## Calculated mean nearest-neighbour distance and maximum atomic spin moment for crystals that contain oxygen

Below are the mean nearest-neighbour distance and maximum atomic spin moment of 8 crystals that contain oxygen. We calculated them with PBE, using VASP.

```
crystal,mean nearest-neighbour distance (Å),max. spin moment of an atom (μB)
Gd2O3 (P-3m1),2.326,6.77
MnO (I-4m2),2.024,4.12
FeI3O9 (P6_3),1.852,3.97
Cr3NiO6 (R3),1.955,2.69
BaCo2As2O8 (R-3),1.877,2.58
Mg4CoO5 (Immm),2.110,2.56
MnO2 (P4_2nm),1.870,2.51
Sr2RuSnO6 (C2/m),2.120,1.40
```

Knowing the mean nearest-neighbour distance of a crystal here does not help to guess its maximum atomic spin moment. Gd2O3 has the largest maximum atomic spin moment in the table, at 6.77 μB. Sr2RuSnO6 has the smallest maximum atomic spin moment, at 1.40 μB.